### Screening crystals that contain chlorine by formation energy and volume per atom

Here we give the formation energy and volume per atom for 14 crystals that contain chlorine. These are calculated values, obtained with PBE in GPAW.

```
crystal,structure,formation energy (eV/atom),volume per atom (Å³)
Cu2NCl,P-4m2,0.335,15.1
Cu3AsP2Cl2,Fmm2,-0.102,20.8
Cu2ICl,Pmc2_1,-0.313,24.2
MgCuAsCl,I-4m2,-0.464,20.4
CsRbCl2O6,R3m,-0.709,21.3
Li2HCl,P4/mbm,-0.879,14.0
MnH4BrClO2,Cm,-1.004,15.2
LaCuNCl,R3m,-1.097,23.5
In2H2ClF3,Fmmm,-1.279,18.5
CsTlCl3,cubic perovskite,-1.348,34.8
CsGeCl3,cubic perovskite,-1.383,30.3
Na5ICl4,P4/mmm,-1.567,26.4
Rb5ICl4,P4/mmm,-1.792,39.4
Cs3Br2Cl,P-6m2,-1.901,48.2
```

Where the formation energy is higher, the volume per atom is usually smaller. Compare Cu2ICl and In2H2ClF3. The formation energy of Cu2ICl (−0.313 eV/atom) is higher than that of In2H2ClF3 (−1.279 eV/atom), but the volume per atom of Cu2ICl (24.2 Å³) is larger than that of In2H2ClF3 (18.5 Å³). If we split the table into crystals that contain copper and those that do not, the 5 in the first group have a mean formation energy of −0.328 eV/atom and the rest a mean of −1.318 eV/atom. Of all the crystals in the table, Cu2NCl has the highest formation energy (0.335 eV/atom) and Cs3Br2Cl has the lowest formation energy (−1.901 eV/atom). With PBE, volumes usually come out slightly larger than measured ones, so the densities are slightly too low. These results say nothing about whether each crystal can be made, and some of them exist only on paper.